**A table of volume per atom and density for crystals that contain tin**

We calculated the volume per atom and density of 9 crystals that contain tin with RPBE, using VASP. The results are shown in the table below. The column with the mean atomic mass is different from the others, because it depends only on the formula and not on any calculation.

```
crystal                    mean atomic mass (u)  volume per atom (Å³)  density (g/cm³)
CsSnI3 (cubic perovskite)                126.46                  53.5            3.928
SnTe (zinc blende)                       123.16                  49.0            4.176
MgSn2N2 (P-4m2)                           57.95                  22.6            4.250
Sr3SnO (Pm-3m)                            79.51                  28.9            4.566
AlSn (WC type)                            72.85                  26.0            4.656
CdSnAs2 (I-42d)                           95.24                  30.5            5.182
SnTe3 (Fm-3m)                            125.38                  29.9            6.975
SnO2 (Pa-3)                               50.24                  11.8            7.069
SnO2 (fluorite)                           50.24                  11.6            7.179
```

The mean atomic mass and the volume per atom tend to go together here. In most cases, a crystal whose mean atomic mass is higher also has a volume per atom that is larger, although there can be exceptions. One exception is given by SnTe3 and SnTe, with values of mean atomic mass of 125.38 u and 123.16 u and values of volume per atom of 29.9 Å³ and 49.0 Å³. Here the crystal with the higher mean atomic mass, SnTe3, has the smaller volume per atom. Taking the mean volume per atom over the 3 crystals that contain oxygen gives 17.4 Å³. For the remaining crystals, the mean is 35.2 Å³. It is instructive to compare CsSnI3 with SnTe3. Their mean atomic mass is almost the same (126.46 u and 125.38 u), yet the volume per atom is 53.5 Å³ for CsSnI3 and 29.9 Å³ for SnTe3.